Crystals of two elements: Poisson's ratio and heat capacity at 300 K

This table contains calculated values of Poisson's ratio and heat capacity at 300 K for 11 crystals of two elements. All calculations were done in UPET using PET-OMAD-S.

```
crystal	structure	Poisson's ratio	isobaric heat capacity at 300 K (J/(K·mol of atoms))
BeRh	CsCl type	0.284	20.90
ZnO	wurtzite	0.377	20.28
Al2O3	C2/m	0.266	16.30
Si3Sn5	P-43m	0.298	23.02
Cd3Pd2	P-3m1	0.385	25.11
HfB	rock salt	0.248	19.77
CdPt	WC type	0.362	24.93
SrSi2	P4_332	0.274	22.65
CdAs2	I4_122	0.303	23.92
V3Sn	Pm-3n	0.382	23.54
Cr3Sn	Pm-3n	0.297	22.93
```

The Poisson's ratio ranges from 0.248 for HfB to 0.385 for Cd3Pd2. For most crystals in the table, a higher heat capacity at 300 K corresponds to a higher Poisson's ratio. Si3Sn5 has a higher heat capacity at 300 K than ZnO (23.02 J/(K·mol of atoms) against 20.28 J/(K·mol of atoms)), but its Poisson's ratio is lower (0.298 against 0.377). Of the crystals in the table, 3 contain cadmium. Their mean Poisson's ratio is 0.350, while that of the others is 0.303.